Below are the maximum atomic spin moment and mean nearest-neighbour distance of 12 films that contain gallium. All values were calculated with PBEsol using GPAW.

```
crystal	crystal structure	film	max. spin moment of an atom (μB)	mean nearest-neighbour distance (Å)
Ga3Fe(001)	P4_2/mnm	6.5 Å	1.1	2.3808
MgMn2GaGe2(100)	–	8 Å, Ga at the surface	2.9	2.5284
Ga2Fe5Ge3(10-10)	–	7 Å, Ga at the surface	2.1	2.3742
Ga6Co4Cu5(110)	–	10 Å, Co at the surface	1.6	2.3631
Zr5Ti3Ga2(100)	–	8 Å, Ga at the surface	0.2	2.8434
TiMnGa2(110)	Pmmm	8.8 Å	2.7	2.6128
ZnAlGa2Co4(110)	–	8 Å, Zn at the surface	0.3	2.4219
La2MnGa6(111)	Fm-3m	5.1 Å	2.3	2.6128
CeGa2Pd2(100)	P4/nmm	8.4 Å	0.7	2.5981
GaFe3(111)	Cu3Au type	6.2 Å	2.4	2.5038
MnGa(110)	P4/mmm	15.1 Å	2.9	2.5903
V4GaS8(001)	F-43m	4.8 Å	0.7	2.2771
```

- For this set of crystals, mean nearest-neighbour distance and maximum atomic spin moment vary without any clear connection.
- For CeGa2Pd2(100), mean nearest-neighbour distance is 2.5981 Å and maximum atomic spin moment is 0.7 μB. For MnGa(110), mean nearest-neighbour distance is nearly the same at 2.5903 Å, while maximum atomic spin moment is clearly different at 2.9 μB.
- A mean maximum atomic spin moment of 2.7 μB is found for the 4 crystals that contain manganese, against 1.1 μB for the others.